Here are 7 crystals that contain zirconium with their shear modulus and band gap. The values come from AM05 calculations run in VASP.

| crystal | structure | shear modulus (GPa) | band gap (eV) |
|---|---|---|---|
| ZrRu | CsCl type | 87.2 | 0.000 |
| ZrOs | CsCl type | 107.7 | 0.000 |
| ZrC | rock salt | 171.3 | 0.000 |
| La3ZrO | Pm-3m | 32.5 | 0.000 |
| ZrPdGe | half-Heusler | 59.6 | 0.690 |
| Mg2ZrTiO6 | P4/mmm | 78.2 | 1.161 |
| BaZrO3 | cubic perovskite | 97.7 | 3.116 |

In this set, knowing the shear modulus doesn't tell you much about the band gap. Of all the crystals listed, ZrC has the highest shear modulus and La3ZrO the lowest shear modulus: 171.3 GPa and 32.5 GPa, respectively.